# Minimum direct gap, density and volume per atom across crystals that contain aluminium

Below are 9 crystals that contain aluminium. For each one, the table shows the minimum direct gap, density and volume per atom that come out of our PBEsol calculations in VASP.

| crystal | structure | minimum direct gap (eV) | density (g/cm³) | volume per atom (Å³) |
|---|---|---|---|---|
| Sc3Al4GaN8 | Cm | 3.2 | 3.7 | 11.8 |
| AlGa5N6 | P31m | 2.3 | 5.7 | 11.2 |
| Sc2Al3InN6 | Cm | 1.9 | 5.1 | 10.1 |
| Cs2AlInH6 | Fm-3m | 1.1 | 4.3 | 16.2 |
| AlGa4As4N | I-4m2 | 0.2 | 5.1 | 20.0 |
| Al5Ga2N7 | R3m | 3.0 | 4.1 | 10.7 |
| Sc3Al3Ga2N8 | P3m1 | 2.7 | 4.0 | 12.1 |
| AlB2N3 | P-4m2 | 3.2 | 3.5 | 7.2 |
| YAl4GaN6 | Cm | 2.9 | 4.1 | 11.7 |

The table shows a clear tendency. Crystals whose density is higher mostly have a minimum direct gap that is smaller. One exception shows up with AlGa5N6 and Cs2AlInH6: AlGa5N6 has the higher density (5.7 g/cm³ against 4.3 g/cm³), and still its minimum direct gap is larger, 2.3 eV against 1.1 eV.